# The gap between filled and empty levels, change in volume per atom and distance to the site's neighbours of point defects in crystals that contain gallium

For 8 point defects in crystals that contain gallium, the table gives the gap between filled and empty levels, change in volume per atom and distance to the site's neighbours. These are calculated values, obtained with HSE06 in the unnamed code.

| crystal | crystal structure | defect | gap between filled and empty levels (eV) | change in volume (%) | mean distance to neighbours (Å) |
|---|---|---|---|---|---|
| GaSb | zinc blende | Cu-doped, cell of 32 atoms | 0.00 | −1.0 | 2.54 |
| GaAgO2 | R-3m | 25% Hg | 0.00 | 2.5 | 2.22 |
| Ga3B4P7 | I-4m2 | 6.67% Ge | 0.00 | −0.2 | 2.30 |
| GaAgSe2 | I-42d | Cl-doped, cell of 32 atoms | 0.00 | 1.9 | 2.80 |
| GaP | zinc blende | 12.5% Bi | 1.13 | 6.1 | 2.58 |
| SrGa2Te4 | Cccm | Ba-doped, cell of 28 atoms | 1.21 | 1.7 | 3.58 |
| Ga2O3 | C2/m | P-doped, cell of 40 atoms | 2.21 | 2.2 | 2.16 |
| NbGaO4 | P2/c | Ta-doped, cell of 48 atoms | 4.78 | 0.1 | 1.99 |

The gap between filled and empty levels and the change in volume per atom do not show any clear connection across these crystals. Of all the crystals listed, GaP with 12.5% Bi has the largest change in volume per atom (6.1 %) and Cu-doped GaSb the smallest (−1.0 %).